Crystals that contain magnesium compared by minimum direct gaps

Calculations with B3LYP in Quantum ESPRESSO 7.5 provide the minimum direct gaps of the 6 crystals that contain magnesium shown in the table below. The geometries were not optimised in this step, having previously been relaxed with PBEsol. The column of mean atomic mass is obtained from the formula of each crystal rather than from the calculations.

| crystal | mean atomic mass (u) | minimum direct gap (eV) |
|---|---|---|
| MgO (rock salt) | 20.15 | 6.921 |
| MgO (zinc blende) | 20.15 | 5.649 |
| MgS (rock salt) | 28.18 | 5.425 |
| MgS (wurtzite) | 28.18 | 4.993 |
| LiMgP (half-Heusler) | 20.74 | 3.857 |
| SrMg2N2 (P4mm) | 32.85 | 2.855 |

A higher mean atomic mass is, for the most part, accompanied by a smaller minimum direct gap. MgS (rock salt) departs from this trend. Its mean atomic mass is higher than that of LiMgP (28.18 u against 20.74 u), yet its minimum direct gap is larger (5.425 eV against 3.857 eV).